**Crystals that contain magnesium: Fermi velocity and degree of spin polarisation near the Fermi level**

Below you will find 6 crystals that contain magnesium, together with their Fermi velocity and degree of spin polarisation near the Fermi level. These numbers were calculated using VASP 6.6.1 and r2SCAN. These calculations start from crystal structures that had been relaxed with another method, namely PBEsol. Bear in mind that the mean atomic mass needs no calculation of this kind, since it comes straight from the formula.

```
crystal  structure  mean Fermi velocity (×10⁵ m/s)  mean atomic mass (u)  degree of spin polarisation (%)
MgFeO2      P4/mmm                            4.62                  28.0                               59
MgFeO2        R-3m                            2.07                  28.0                              100
MgVPBr        Pmm2                            3.37                  46.5                               96
MgCuO2        R-3m                            1.26                  30.0                              100
MgCoO2      P4/mmm                            3.93                  28.8                               50
MgCrPBr       Pmm2                            2.97                  46.8                              100
```

Broadly speaking, where the degree of spin polarisation near the Fermi level is higher, the Fermi velocity is lower. Not every pair follows this. The Fermi velocity of MgFeO2 (P4/mmm) (4.62 ×10⁵ m/s) is higher than that of MgCoO2 (3.93 ×10⁵ m/s), even though MgFeO2 (P4/mmm) has a higher degree of spin polarisation near the Fermi level, 59 % against 50 %.